The formation energy, mean nearest-neighbour distance, band gap and effective electron mass of 13 crystals with the cubic perovskite structure are tabulated below. I obtained them from calculations with TPSS, carried out in VASP.

| crystal | formation energy (eV/atom) | mean nearest-neighbour distance (Å) | band gap (eV) | electron mass (mₑ) |
|---|---|---|---|---|
| CsSrI3 | -1.7948 | 3.52 | 4.03 | 0.3 |
| CsBaI3 | -1.8044 | 3.69 | 3.95 | 0.4 |
| SrZrO3 | -3.3302 | 2.25 | 3.43 | 0.5 |
| KPbF3 | -2.4250 | 2.61 | 3.13 | 0.8 |
| YBO3 | -2.4057 | 1.88 | 2.96 | 0.5 |
| YAlO3 | -3.3561 | 2.00 | 2.92 | 0.5 |
| HfPbO3 | -2.5983 | 2.23 | 2.47 | 0.3 |
| PbZrO3 | -2.5020 | 2.25 | 2.38 | 0.3 |
| LuYO3 | -2.8973 | 2.24 | 1.04 | 0.5 |
| RbGeI3 | -0.9090 | 3.20 | 0.61 | 0.1 |
| KGeI3 | -0.8675 | 3.19 | 0.56 | 0.1 |
| NaGeI3 | -0.6700 | 3.16 | 0.47 | 0.1 |
| TlGeI3 | -0.4803 | 3.16 | 0.46 | 0.1 |

CsBaI3 has the largest mean nearest-neighbour distance in the table, at 3.69 Å, and YBO3 the smallest mean nearest-neighbour distance, at 1.88 Å. The data show a positive link between formation energy and mean nearest-neighbour distance, although some crystals may not follow it. An example against the trend: YBO3 has a higher formation energy than SrZrO3, -2.4057 eV/atom compared with -3.3302 eV/atom, and still a smaller mean nearest-neighbour distance, 1.88 Å compared with 2.25 Å. The series NaGeI3 3.16 Å, KGeI3 3.19 Å, RbGeI3 3.20 Å changes one element down a group of the periodic table, and each step raises the mean nearest-neighbour distance. I compared KPbF3 and YBO3: the formation energy is -2.4250 eV/atom for KPbF3 and -2.4057 eV/atom for YBO3, nearly equal, while the mean nearest-neighbour distance is 2.61 Å for KPbF3 and 1.88 Å for YBO3.